# Computed maximum atomic spin moment and gap between filled and empty levels for a set of point defects in crystals that contain nitrogen

The following values of maximum atomic spin moment and gap between filled and empty levels for 6 point defects in crystals that contain nitrogen are calculated, not measured. The calculations used LAK as implemented in VASP. Before these calculations, the structures had been relaxed using r2SCAN.

\begin{tabular}{lrrrr}
\hline
crystal & crystal structure & defect & max. spin moment of an atom (μB) & gap between filled and empty levels (eV) \\
\hline
Mg3WN4 & Pmn2\_1 & Ta-doped, cell of 32 atoms & 0.17 & 0.000 \\
SiGe5N8 & Pm & Ga-doped, cell of 28 atoms & 0.19 & 0.000 \\
Al4PN3 & Pm & Si-doped, cell of 32 atoms & 0.22 & 0.738 \\
Si3Ge3N8 & Pm & Sb-doped, cell of 28 atoms & 0.22 & 0.702 \\
GaAl3N4 & Cm & Cd-doped, cell of 32 atoms & 0.24 & 0.020 \\
ScInN2 & C2/m & Sc vacancy (site 2 of 2), cell of 23 atoms & 0.30 & 0.000 \\
\hline
\end{tabular}

No clear trend links the gap between filled and empty levels to the maximum atomic spin moment among these crystals.